## Crystals of four elements: computed densities of states near the Fermi level

Below you will find densities of states near the Fermi level of 14 crystals of four elements. The numbers come from PBEsol calculations run in GPAW 26.7.0. Structural relaxation was done separately and earlier, with PBE. Unlike the other columns, mean atomic mass follows from the chemical formula alone.

| crystal | structure | DOS within 0.2 eV of the Fermi level (states/eV per atom) | mean atomic mass (u) |
|---|---|---|---|
| CaRu2SnO6 | R32 | 0.74 | 45.69 |
| TiCoRuSi6 | Imm2 | 0.26 | 41.82 |
| Hf4AlCdC2 | P-6m2 | 0.46 | 109.67 |
| LiTlSnSb2 | P-4m2 | 0.32 | 114.71 |
| GaNiCuAg | F-43m | 0.44 | 74.96 |
| K2TaNbS6 | P4/mmm | 0.35 | 54.44 |
| ZrHfTiS6 | P3m1 | 0.36 | 56.66 |
| Ti2Pb2P3Cl3 | P-6m2 | 0.40 | 70.94 |
| Cs2TlAuBr6 | Fm-3m | 0.34 | 114.66 |
| HfTi2MoC4 | P2/m | 0.38 | 52.28 |
| NbSn2BiO6 | P4/mmm | 0.23 | 63.53 |
| Pt2RuMo3Si3 | P3m1 | 0.38 | 95.93 |
| Pd2Pt2Si3Ge | Pm | 0.29 | 94.99 |
| BaZrGa2Pb2 | Amm2 | 0.55 | 130.40 |

Knowing the mean atomic mass of a crystal here tells you little about its density of states near the Fermi level. For density of states near the Fermi level, the range runs from 0.23 states/eV per atom for NbSn2BiO6 up to 0.74 states/eV per atom for CaRu2SnO6.